Listed below are the lattice parameter b and lattice parameter a of 14 crystals of space group Fmm2 that contain bromine. All values are calculated, with PBE as the method and VASP as the program.

```json
[
  {"crystal": "K2WBr3Cl3", "b (Å)": 10.5126, "a (Å)": 10.0419},
  {"crystal": "Rb2SnBr3Cl3", "b (Å)": 10.7538, "a (Å)": 10.6821},
  {"crystal": "Cd3Br3ClF2", "b (Å)": 11.1289, "a (Å)": 8.6204},
  {"crystal": "Cd3BrCl3F2", "b (Å)": 11.2508, "a (Å)": 8.6060},
  {"crystal": "Cs2Cu2IBr5", "b (Å)": 11.4504, "a (Å)": 11.3927},
  {"crystal": "Cs2Ag2IBr5", "b (Å)": 11.5394, "a (Å)": 11.5225},
  {"crystal": "Cs2Au2Br3Cl3", "b (Å)": 11.6936, "a (Å)": 11.0509},
  {"crystal": "Cs2SnI3Br2Cl", "b (Å)": 11.7188, "a (Å)": 11.5312},
  {"crystal": "Cs2SnI3Br3", "b (Å)": 11.7225, "a (Å)": 11.5985},
  {"crystal": "Cs2Au2Br5Cl", "b (Å)": 11.7615, "a (Å)": 11.1239},
  {"crystal": "Cs2Au2IBr5", "b (Å)": 11.8634, "a (Å)": 11.4326},
  {"crystal": "Cs2Au2I3Br3", "b (Å)": 11.9947, "a (Å)": 11.7070},
  {"crystal": "Na2SnI3Br3", "b (Å)": 12.0230, "a (Å)": 10.8471},
  {"crystal": "Cs2Au2I5Br", "b (Å)": 12.4724, "a (Å)": 11.8670}
]
```

The table shows a tendency for lattice parameter a and lattice parameter b to increase together, though not without exceptions. One departure from the trend concerns Cs2Ag2IBr5 and Na2SnI3Br3. With a lattice parameter a of 11.5225 Å, Cs2Ag2IBr5 lies above Na2SnI3Br3 at 10.8471 Å, but its lattice parameter b, 11.5394 Å, is smaller than that of Na2SnI3Br3, 12.0230 Å.